Computed values of mean nearest-neighbour distance and surface energy for films with (010) faces

This table gives calculated values of the mean nearest-neighbour distance and surface energy for 6 films with (010) faces, with every calculation done in LAMMPS at the rigid-ion Morse level.

```
crystal         crystal structure    film  mean nearest-neighbour distance (Å)  surface energy (J/m²)
GeSnO4(010)              P2_12_12  10.2 Å                               1.8732                   1.83
Mg4ZnO5(010)                 Immm   4.2 Å                               2.1059                   1.07
Li2TiCoO4(010)               C2/m   5.9 Å                               1.8937                   1.61
Mg2SiO4(010)                 Pbam   4.4 Å                               1.8298                   1.84
SiGeO4(010)                P2_1/c   6.6 Å                               1.6767                   1.86
Sc2TiSiO7(010)                 Cm   8.8 Å                               1.7522                   1.52
```

At 1.86 J/m², the surface energy of SiGeO4(010) is the highest in the table, whereas Mg4ZnO5(010) has the lowest surface energy, with 1.07 J/m². Crystals with a larger mean nearest-neighbour distance tend to have a lower surface energy, although this is a general tendency and not a strict rule. Not all crystals fit this pattern, as the case of GeSnO4(010) and Sc2TiSiO7(010) shows: the mean nearest-neighbour distance of GeSnO4(010) is larger (1.8732 Å against 1.7522 Å), while its surface energy is higher (1.83 J/m² against 1.52 J/m²).